# The work function and density of states near the Fermi level of films that contain tungsten

Below are calculated values for 6 films that contain tungsten. The table gives the work function and density of states near the Fermi level, computed with optB88-vdW in SIESTA 5.4.2. The structures used here were relaxed with r2SCAN before these calculations were made.

```
crystal,crystal structure,film,work function (eV),DOS within 0.2 eV of the Fermi level (states/eV per atom)
Ta3WMo2(110),P4/mmm,9.0 Å,4.4,0.86
Ti5Ru4W(110),P4/mmm,8.6 Å,4.3,0.95
WMo(010),Cmme,6.7 Å,4.6,0.98
AlWMo(100),I4mm,4.8 Å,3.8,1.02
V4W3(101),I4/mmm,9.1 Å,3.5,1.07
AuW(110),CsCl type,9.0 Å,5.1,1.18
```

Here the work function and the density of states near the Fermi level seem unrelated. Neither tracks the other in a clear way. The 3 crystals that contain molybdenum have a mean density of states near the Fermi level of 0.95 states/eV per atom. The others have a mean of 1.07 states/eV per atom.